The calculations used LDA as implemented in CP2K. They were carried out for 11 films with (11-20) faces. The table gives the resulting band gap, electron affinity, ionisation energy and mean nearest-neighbour distance.

| crystal | crystal structure | film | band gap (eV) | electron affinity (eV) | ionisation energy (eV) | mean nearest-neighbour distance (Å) |
|---|---|---|---|---|---|---|
| Ca2IN(11-20) | R-3m | 3.8 Å | 1.444 | 2.095 | 3.54 | 2.45 |
| Zn2TeSe(11-20) | P3m1 | 6.2 Å | 2.097 | 3.613 | 5.71 | 2.42 |
| GaAlN2(11-20) | P3m1 | 6.3 Å | 2.336 | 3.762 | 6.10 | 1.83 |
| AlGaSbAs(11-20) | P3m1 | 4.1 Å | 1.607 | 3.871 | 5.48 | 2.43 |
| GePbTe2(11-20) | – | 8 Å, Pb at the surface | 0.488 | 4.038 | 4.53 | 2.88 |
| AgBr(11-20) | wurtzite | 4.4 Å | 2.030 | 4.051 | 6.08 | 2.56 |
| GaInSbP(11-20) | P3m1 | 8.4 Å | 0.928 | 4.057 | 4.98 | 2.47 |
| InAgSe2(11-20) | P3m1 | 4.3 Å | 1.670 | 4.095 | 5.76 | 2.51 |
| ZnCdSe2(11-20) | P3m1 | 8.3 Å | 1.752 | 4.122 | 5.87 | 2.43 |
| GeTe(11-20) | – | 10 Å, Ge at the surface | 0.628 | 4.346 | 4.97 | 2.70 |
| ZnHgSe2(11-20) | R3m | 10.4 Å | 0.880 | 4.619 | 5.50 | 2.45 |

The largest mean nearest-neighbour distance in the table belongs to GePbTe2(11-20), with 2.88 Å. The smallest belongs to GaAlN2(11-20), with 1.83 Å. Crystals with a larger mean nearest-neighbour distance mostly have a smaller band gap. Compare AgBr(11-20) with Ca2IN(11-20). AgBr(11-20) has the larger mean nearest-neighbour distance of the two, 2.56 Å against 2.45 Å. Its band gap is still larger, 2.030 eV against 1.444 eV. This pair is an exception. A further exception involves InAgSe2(11-20) and ZnHgSe2(11-20). The mean nearest-neighbour distance is 2.51 Å for InAgSe2(11-20) and 2.45 Å for ZnHgSe2(11-20). So InAgSe2(11-20) has the larger mean nearest-neighbour distance. Its band gap of 1.670 eV is nevertheless larger than the 0.880 eV of ZnHgSe2(11-20). GaInSbP(11-20) and ZnCdSe2(11-20) are close in mean nearest-neighbour distance, with 2.47 Å and 2.43 Å. They are far apart in band gap, with 0.928 eV and 1.752 eV.